We calculated the shear modulus, elastic constant C13 and density of 7 crystals of space group P3m1 with r2SCAN, using GPAW 26.7.0. The results are summarized in the table.

| crystal | shear modulus (GPa) | C13 (GPa) | density (g/cm³) |
|---|---|---|---|
| Hg3TeS2 | 12.3 | 35.6 | 7.50 |
| HgZnTe2 | 17.9 | 26.5 | 6.81 |
| MgSnPbTe3 | 24.4 | 32.9 | 6.51 |
| MgHg2S3 | 16.0 | 41.6 | 5.76 |
| Ga2InSb3 | 28.1 | 25.8 | 5.56 |
| AlIn2Sb3 | 25.8 | 25.7 | 5.21 |
| AlGa2SbAs2 | 41.4 | 31.8 | 4.85 |

Crystals with a higher shear modulus tend to have a lower density. One exception is HgZnTe2. Its shear modulus of 17.9 GPa is higher than the 16.0 GPa of MgHg2S3, but its density, 6.81 g/cm³, is higher than that of MgHg2S3, 5.76 g/cm³. Among these crystals, Hg3TeS2 has the highest density (7.50 g/cm³) and AlGa2SbAs2 the lowest (4.85 g/cm³). On average, the density is 6.94 g/cm³ for the 3 crystals that contain tellurium, and 5.34 g/cm³ for the rest.